**Calculated density, mean nearest-neighbour distance and density of states near the Fermi level for crystals that contain iridium**

For 10 crystals that contain iridium we calculated the density, mean nearest-neighbour distance and density of states near the Fermi level with r2SCAN+rVV10 in the unnamed plane-wave code, and the table collects the results. Unlike the other columns, the mean atomic mass is fixed by the formula alone.

```
crystal             density (g/cm³)  mean atomic mass (u)  mean nearest-neighbour distance (Å)  DOS within 0.2 eV of the Fermi level (states/eV per atom)
Cr3Fe3Ir2 (P-6m2)             12.81                  88.5                               2.4527                                                       0.98
IrRu3 (P6_3/mmc)              15.18                 123.9                               2.6454                                                       0.83
FeIr3 (Cu3Au type)            19.16                 158.1                               2.6861                                                       0.83
TiAlCuIr (F-43m)               9.94                  82.7                               2.6177                                                       0.77
Ti5Ir3 (P4/mmm)               11.28                 102.0                               2.6769                                                       0.58
Al2CuIr (Heusler)              9.72                  77.4                               2.5802                                                       0.34
SrIrGe3 (I4mm)                 8.26                  99.5                               2.6001                                                       0.33
Ni3IrSi4 (Pm)                  7.98                  60.1                               2.2993                                                       0.25
NiIrSi2 (Pmn2_1)               9.69                  76.8                               2.3436                                                       0.15
PtIrSi2 (Pmc2_1)              12.68                 110.9                               2.3995                                                       0.13
```

The density of states near the Fermi level is highest for Cr3Fe3Ir2 (0.98 states/eV per atom) and lowest for PtIrSi2 (0.13 states/eV per atom). As a rough pattern, crystals with a higher density also tend to have a higher density of states near the Fermi level, though not every pair follows it. PtIrSi2 and Al2CuIr go against the trend. PtIrSi2 has the higher density of the two (12.68 g/cm³ versus 9.72 g/cm³), but its density of states near the Fermi level of 0.13 states/eV per atom is lower than the 0.34 states/eV per atom we get for Al2CuIr.